We calculated the density and mean nearest-neighbour distance of 8 crystals that contain rhodium with r2SCAN, using VASP. The results are shown in the table below. The mean atomic mass in the table comes from the formula of each crystal, not from the calculations.

| crystal | density (g/cm³) | mean nearest-neighbour distance (Å) | mean atomic mass (u) |
|---|---|---|---|
| PdRh (P4/mmm) | 12.11 | 2.722 | 105 |
| Al3RhIr2 (P4/mmm) | 11.78 | 2.584 | 95 |
| RhBi2 (P2_1/c) | 11.60 | 2.717 | 174 |
| CoNi2RhRu (Cm) | 10.41 | 2.534 | 76 |
| AlGaRh2 (R-3m) | 9.39 | 2.571 | 76 |
| RhB (NiAs type) | 9.33 | 2.133 | 57 |
| Al6Co5Rh (P4/mmm) | 6.68 | 2.459 | 47 |
| Ti3Rh (Cu3Au type) | 6.42 | 2.825 | 62 |

Of all the crystals in the table, PdRh has the highest density, at 12.11 g/cm³, and Ti3Rh has the lowest density, at 6.42 g/cm³. There is a tendency in the table: where the density is higher, the mean atomic mass is usually higher as well. It is a tendency, not a strict law, so some crystals may not follow it. We can see an exception when we compare PdRh with RhBi2. PdRh has the higher density (12.11 g/cm³ against 11.60 g/cm³), and yet its mean atomic mass of 105 u is lower than the 174 u of RhBi2. At first it may seem odd that RhBi2 is less dense than PdRh while having heavier atoms. The explanation lies in the space each atom occupies: 24.8 Å³ in RhBi2 against 14.4 Å³ in PdRh. Since density is mean atomic mass over volume per atom, this is enough to make RhBi2 the less dense crystal. Looking only at the density, we could hardly tell Al3RhIr2 (11.78 g/cm³) from RhBi2 (11.60 g/cm³). Their mean atomic mass, however, is clearly different, with 95 u for Al3RhIr2 and 174 u for RhBi2.